Crystals that contain sulfur, computed mean nearest-neighbour distance and Grüneisen parameter

For 6 crystals that contain sulfur, mean nearest-neighbour distance and Grüneisen parameter were computed. The method was PET-OMAD-S, and the program was UPET. The table shows the results.

```
crystal	mean nearest-neighbour distance (Å)	Grüneisen parameter at 300 K
ZnHgS2 (P3m1)	2.374	0.48
Li4SeS (P4/mmm)	2.491	1.45
Ba5Se4S (Immm)	3.239	1.47
Na2In2SeS3 (Cm)	2.705	1.58
Ba4TeS3 (Pm-3m)	3.263	1.64
Ca3MgS4 (Pm-3m)	2.769	2.24
```

The mean nearest-neighbour distance is largest for Ba4TeS3 (3.263 Å) and smallest for ZnHgS2 (2.374 Å). Where the mean nearest-neighbour distance is larger, the Grüneisen parameter is mostly larger too. Ba5Se4S and Na2In2SeS3 break the trend. The mean nearest-neighbour distance is larger for Ba5Se4S (3.239 Å) than for Na2In2SeS3 (2.705 Å). The Grüneisen parameter is smaller for Ba5Se4S (1.47) than for Na2In2SeS3 (1.58).